Using PBE in VASP, we computed the maximum shift of a host atom and maximum atomic spin moment of 14 cadmium vacancies in crystals that contain oxygen. The table summarizes these results.

```
crystal    crystal structure                                      defect  max. shift of a host atom (Å)  max. spin moment of an atom (μB)
CdAl2O4               spinel                Cd vacancy, cell of 27 atoms                          0.072                              0.38
MgZnCdO3                P3m1                Cd vacancy, cell of 23 atoms                          0.114                              0.23
AlInCdO4                 R3m                Cd vacancy, cell of 27 atoms                          0.127                              0.34
In2CdO4               spinel                Cd vacancy, cell of 27 atoms                          0.133                              0.39
CdFeO2                  R-3m                Cd vacancy, cell of 27 atoms                          0.133                              3.76
Mn3Cd2O8              P6_3mc  Cd vacancy (6-fold site), cell of 25 atoms                          0.139                              2.58
Zn2CdO3                 P3m1                Cd vacancy, cell of 23 atoms                          0.163                              0.36
CdNiO2                  R-3m                Cd vacancy, cell of 31 atoms                          0.175                              1.49
Cd2Sn3O8                C2/m                Cd vacancy, cell of 25 atoms                          0.176                              0.36
MgCdSn2O6                 R3                Cd vacancy, cell of 39 atoms                          0.176                              0.28
ZnCdSn2O6                 R3                Cd vacancy, cell of 39 atoms                          0.212                              0.19
Cd2SeSO8                  Pm  Cd vacancy (site 2 of 2), cell of 23 atoms                          0.245                              0.37
ZrHfCd2O6                 R3  Cd vacancy (site 1 of 2), cell of 29 atoms                          0.300                              0.38
CdSnO3                  C2/m                Cd vacancy, cell of 29 atoms                          0.576                              0.35
```

The table gives no clear link between the maximum shift of a host atom and the maximum atomic spin moment. The maximum atomic spin moment spans from 0.19 μB for the Cd vacancy in ZnCdSn2O6 to 3.76 μB for the Cd vacancy in CdFeO2.